Collected here are the maximum shift of a host atom and defect formation energy of 18 point defects in crystals that contain germanium, as obtained from PBEsol calculations in VASP 6.6.1.

| crystal | crystal structure | defect | max. shift of a host atom (Å) | defect formation energy (eV) |
|---|---|---|---|---|
| Ge2SnSe2S | P3m1 | Se-on-S antisite, cell of 24 atoms | 0.07 | 0.08 |
| GeTe | R3m | Ge-on-Te antisite, −1.5% biaxial strain in the (0001) plane, cell of 32 atoms | 0.32 | 1.02 |
| Si5Ge3Sn4 | Cm | Ge vacancy (next to 3 Si and 1 Sn), cell of 35 atoms | 2.30 | 1.54 |
| Ti4Co7Ge6 | Im-3m | Ge-on-Co antisite (4-fold site), cell of 34 atoms | 0.15 | 1.60 |
| SiGe3O8 | C2/m | O vacancy (site 3 of 3), cell of 35 atoms | 0.29 | 4.48 |
| Ge | P6_3/mmc | Ge vacancy (site 1 of 2), cell of 31 atoms | 0.49 | 2.12 |
| Hf5GeN8 | Pm | N vacancy (site 4 of 8), cell of 27 atoms | 0.13 | 1.01 |
| Mg6SiGe2 | Immm | H interstitial, cell of 37 atoms | 0.07 | 0.83 |
| Si13Ge | Cm | Ge-on-Si antisite (site 1 of 13), cell of 42 atoms | 0.04 | 0.00 |
| Si14GeSn | P-42m | Li interstitial, cell of 33 atoms | 0.07 | -0.04 |
| Si3Ge3N8 | P-6 | Ge vacancy, cell of 27 atoms | 0.19 | 9.52 |
| WSiGe | I4mm | N interstitial, cell of 28 atoms | 0.22 | 1.92 |
| SiGe3 | P3m1 | Ge vacancy (site 5 of 6), cell of 31 atoms | 0.37 | 2.13 |
| Si3Ge2SnN8 | Pm | N vacancy (site 6 of 8), cell of 27 atoms | 0.56 | 3.13 |
| Si14GeC | P-4m2 | Li interstitial, cell of 33 atoms | 0.13 | -0.01 |
| SiGeO4 | Pmmm | Si vacancy (site 1 of 2), cell of 35 atoms | 0.20 | 14.27 |
| ZnTl2GeSe4 | I-42m | Zn vacancy, cell of 31 atoms | 0.43 | 2.58 |
| HfNi2PdGe2 | P4mm | Ni-on-Ge antisite (next to 4 Hf, 4 Ni and 1 Pd), cell of 24 atoms | 0.17 | 0.67 |

In most cases, a crystal with a larger maximum shift of a host atom also has a higher defect formation energy. An exception to the tendency is found in the Ge vacancy in Si5Ge3Sn4 and the Ge vacancy in Si3Ge3N8, where the maximum shift of a host atom is larger for the Ge vacancy in Si5Ge3Sn4 (2.30 Å versus 0.19 Å) while the defect formation energy of the Ge vacancy in Si5Ge3Sn4 is lower (1.54 eV versus 9.52 eV). Energies of the defects are given for atoms exchanged with the pure elements, and the defects themselves are neutral.